Maximum atomic spin moments for a set of crystals of space group C2/m

For 6 crystals of space group C2/m, the maximum atomic spin moments were calculated with r2SCAN, using Quantum ESPRESSO, and are given in the following table. All calculations use structures relaxed beforehand with PBEsol. The column of mean atomic masses does not derive from the calculations. It follows from the composition given by the formula.

| crystal | max. spin moment of an atom (μB) | mean atomic mass (u) |
|---|---|---|
| VAg4 | 2.7 | 96.5 |
| Na4Cr2NiPdF14 | 2.4 | 28.5 |
| CoNi3 | 2.0 | 58.8 |
| VMo2S4 | 1.9 | 53.0 |
| NaNiO2 | 0.8 | 28.4 |
| LiNiO2 | 0.8 | 24.4 |

Crystals with a larger maximum atomic spin moment tend to have a higher mean atomic mass as well. An exception is Na4Cr2NiPdF14 compared with CoNi3. Although Na4Cr2NiPdF14 has the larger maximum atomic spin moment, 2.4 μB against 2.0 μB, its mean atomic mass of 28.5 u is lower than the 58.8 u of CoNi3.